## Tabulated bulk modulus, maximum zone-centre phonon frequency without LO shift, Debye temperature and elastic constant C44 of crystals that contain sodium

The table below lists the bulk modulus, maximum zone-centre phonon frequency without LO shift, Debye temperature and elastic constant C44 of 11 crystals that contain sodium, as calculated with PET-OMat-S in UPET.

| crystal | bulk modulus (GPa) | max. phonon at Γ, no LO shift (cm⁻¹) | elastic Debye temperature (K) | C44 (GPa) |
|---|---|---|---|---|
| Na4PdPt (R-3m) | 21.0 | 171.46 | 151.9 | 8.02 |
| NaLaPI (P4/mmm) | 39.3 | 191.38 | 245.6 | 13.26 |
| NaAuCl2 (P4/mmm) | 35.8 | 217.81 | 112.5 | 7.75 |
| NaGe2 (CdI2 type) | 28.9 | 237.70 | 205.1 | 7.02 |
| NaCuS (P4/nmm) | 49.8 | 260.59 | 333.8 | 26.67 |
| NaGe5 (P-42_1m) | 46.2 | 268.87 | 280.8 | 21.75 |
| Na3YMgSe4 (P-43m) | 36.8 | 269.47 | 161.2 | 5.92 |
| NaLaNi4Si2 (P-6m2) | 69.5 | 371.75 | 309.1 | 14.58 |
| NaYNi4Si2 (P-6m2) | 61.9 | 380.58 | 342.1 | 17.51 |
| Na2NiF6 (Fm-3m) | 29.3 | 634.51 | 283.5 | 14.63 |
| Na2MgMn3O8 (R-3m) | 111.0 | 638.74 | 525.0 | 34.92 |

A tendency is apparent: where the maximum zone-centre phonon frequency without LO shift is higher, the Debye temperature is usually higher as well. The tendency is not followed by Na3YMgSe4 and NaLaPI. Here Na3YMgSe4 has the higher maximum zone-centre phonon frequency without LO shift, 269.47 cm⁻¹ compared with 191.38 cm⁻¹, while its Debye temperature of 161.2 K is lower than the value of 245.6 K for NaLaPI. A second exception is given by Na2NiF6 and NaCuS. Of the two, the higher maximum zone-centre phonon frequency without LO shift belongs to Na2NiF6 (634.51 cm⁻¹, against 260.59 cm⁻¹ for NaCuS), while its Debye temperature of 283.5 K is nonetheless lower than the 333.8 K of NaCuS. Despite closely similar values of maximum zone-centre phonon frequency without LO shift (634.51 cm⁻¹ for Na2NiF6, 638.74 cm⁻¹ for Na2MgMn3O8), the Debye temperature is 283.5 K for Na2NiF6 and 525.0 K for Na2MgMn3O8. The 3 crystals that contain nickel have a mean maximum zone-centre phonon frequency without LO shift of 462.28 cm⁻¹, compared with 282.00 cm⁻¹ for the remaining crystals. At 638.74 cm⁻¹, the maximum zone-centre phonon frequency without LO shift of Na2MgMn3O8 is the highest in this set. That of Na4PdPt, at 171.46 cm⁻¹, is the lowest.